We calculated the outward shift of the neighbours and maximum shift of a host atom of 12 point defects in crystals that contain silver with PBEsol, using VASP, and the results are collected in the following table.

| crystal | crystal structure | defect | mean outward shift of neighbours (Å) | max. shift of a host atom (Å) |
|---|---|---|---|---|
| Cu5Ag3O4 | Cm | O vacancy (next to 4 Cu), cell of 23 atoms | -0.304 | 0.36 |
| InAgSe2 | I-42d | In vacancy, cell of 31 atoms | -0.223 | 0.23 |
| InAgAu3 | P3m1 | Au vacancy (next to 3 Ag, 6 Au and 2 In), cell of 29 atoms | -0.136 | 0.51 |
| AgAuTe4 | P2/c | Ag vacancy, cell of 23 atoms | -0.062 | 0.16 |
| InAg6Sn | P4/mmm | In vacancy, cell of 31 atoms | -0.046 | 0.12 |
| Ta2Cu3Ag | P3m1 | Cu-on-Ag antisite, cell of 24 atoms | -0.032 | 0.09 |
| Li2AlAg | F-43m | Ag-on-Li antisite (next to 4 Al and 4 Li), cell of 32 atoms | -0.017 | 0.04 |
| LaAgSb2 | P4/nmm | Sb vacancy (8-fold site), cell of 31 atoms | -0.016 | 0.04 |
| Mg14AgSb | P-6m2 | Sb-on-Mg antisite (next to 2 Ag and 10 Mg), cell of 32 atoms | 0.002 | 0.12 |
| ZnAg3 | P6_3/mmc | Ag-on-Zn antisite, cell of 24 atoms | 0.023 | 0.03 |
| TaAgO3 | R-3c | Ag vacancy, cell of 39 atoms | 0.048 | 0.05 |
| InAgTeS | R3m | Ag-on-S antisite, cell of 28 atoms | 0.060 | 0.15 |

As a rule, though not without exceptions, crystals whose maximum shift of a host atom is larger have a smaller outward shift of the neighbours. An exception is the Ag-on-S antisite in InAgTeS: its maximum shift of a host atom (0.15 Å) is larger than that of the Ag-on-Li antisite in Li2AlAg (0.04 Å), yet its outward shift of the neighbours (0.060 Å) is larger than that of the Ag-on-Li antisite in Li2AlAg (-0.017 Å). Of all entries, the Au vacancy in InAgAu3 shows the largest maximum shift of a host atom, 0.51 Å, and the Ag-on-Zn antisite in ZnAg3 the smallest, 0.03 Å. For the 4 crystals that contain indium, the mean maximum shift of a host atom amounts to 0.25 Å. The remaining crystals average 0.11 Å.